In this exercise we work with 12 sheets that contain tellurium, whose ionisation energy, electron affinity and mean nearest-neighbour distance were computed at the PBEsol level in VASP.

\begin{tabular}{lrrr}
\hline
crystal & ionisation energy (eV) & electron affinity (eV) & mean nearest-neighbour distance (Å) \\
\hline
BiSb3Te3Se3 & 5.1 & 4.812 & 2.858 \\
WMoTeSe3 & 5.1 & 3.635 & 2.551 \\
GeSb2Te4 & 4.9 & 4.169 & 2.951 \\
GaIn5Te5Se & 5.5 & 4.319 & 2.721 \\
BiSb3TeSe5 & 5.4 & 4.920 & 2.822 \\
ZrTe2O8 & 9.0 & 6.286 & 1.840 \\
BiSb3Te2Se4 & 5.5 & 4.744 & 2.848 \\
W2MoTe2Se2S2 & 5.1 & 3.588 & 2.488 \\
Y2Te2Se & 5.7 & 4.967 & 2.953 \\
PtSnTe4 & 4.9 & 4.861 & 2.722 \\
GaIn5Te6 & 5.4 & 3.923 & 2.747 \\
Bi2Sb2Te4SeS & 5.1 & 4.454 & 2.921 \\
\hline
\end{tabular}

Within this table, mean nearest-neighbour distance and electron affinity show no clear relation. At the top of the range stands Y2Te2Se, with a mean nearest-neighbour distance of 2.953 Å. At the bottom stands ZrTe2O8, with 1.840 Å.